Listed below are 14 crystals that contain phosphorus with their Young's modulus, volume per atom, Grüneisen parameter and Debye temperature, all calculated with PET-OMAD-S using UPET.

```
crystal,structure,Young's modulus (GPa),volume per atom (Å³),Grüneisen parameter at 300 K,elastic Debye temperature (K)
B4SbP3,P-43m,258.76,12.92,0.709,716
NbP,WC type,253.32,15.53,1.619,518
ScPO4,I4_1/amd,213.38,10.47,0.888,721
YScP2O8,I-4m2,182.65,11.21,0.975,624
InPt5P,P4/mmm,168.26,15.51,2.478,255
LiZnP,half-Heusler,128.33,15.20,1.452,502
InBP2,P3m1,115.65,17.60,0.624,407
Al3GaP4,P-43m,110.19,20.38,0.472,477
Al2GaP3,P3m1,110.05,20.35,0.455,465
Al3InP4,R3m,97.23,21.62,0.487,418
LiCdP,half-Heusler,90.67,18.34,1.634,355
CdSiAsP,I2_12_12_1,87.15,22.25,0.786,319
La2PSe,P4/mmm,60.50,27.13,2.148,216
AlPO4,I-4,48.05,15.79,0.341,418
```

La2PSe has the largest volume per atom in the set, 27.13 Å³, while ScPO4 has the smallest volume per atom, 10.47 Å³. Most crystals with a larger volume per atom show a lower Young's modulus.

Al3GaP4 has a larger volume per atom than AlPO4, 20.38 Å³ against 15.79 Å³. Its Young's modulus is nevertheless higher, 110.19 GPa against 48.05 GPa. Another exception concerns B4SbP3 and ScPO4. The volume per atom of B4SbP3 is larger (12.92 Å³ against 10.47 Å³), but its Young's modulus is higher (258.76 GPa against 213.38 GPa for ScPO4).